## Results for crystals that contain cadmium: mean nearest-neighbour distance and shear modulus

The table lists mean nearest-neighbour distance and shear modulus for 8 crystals that contain cadmium, calculated with PBE in SIESTA 5.4.2.

| crystal | structure | mean nearest-neighbour distance (Å) | shear modulus (GPa) |
|---|---|---|---|
| CdPt3 | Cu3Au type | 2.858 | 48.38 |
| Cd2SnO4 | spinel | 2.122 | 35.31 |
| BaCd2P2 | P-3m1 | 2.798 | 32.56 |
| MgZn2CdS4 | P3m1 | 2.423 | 20.32 |
| Ca4Li2ZnCd | R-3m | 3.255 | 15.51 |
| CdCoO2 | P-4m2 | 2.030 | 14.53 |
| NaCdP | P6_3mc | 2.659 | 13.05 |
| InCd3 | Cu3Au type | 3.221 | 7.52 |

Knowing the shear modulus of a crystal in this set says little about its mean nearest-neighbour distance. The largest mean nearest-neighbour distance in the table belongs to Ca4Li2ZnCd (3.255 Å), the smallest to CdCoO2 (2.030 Å).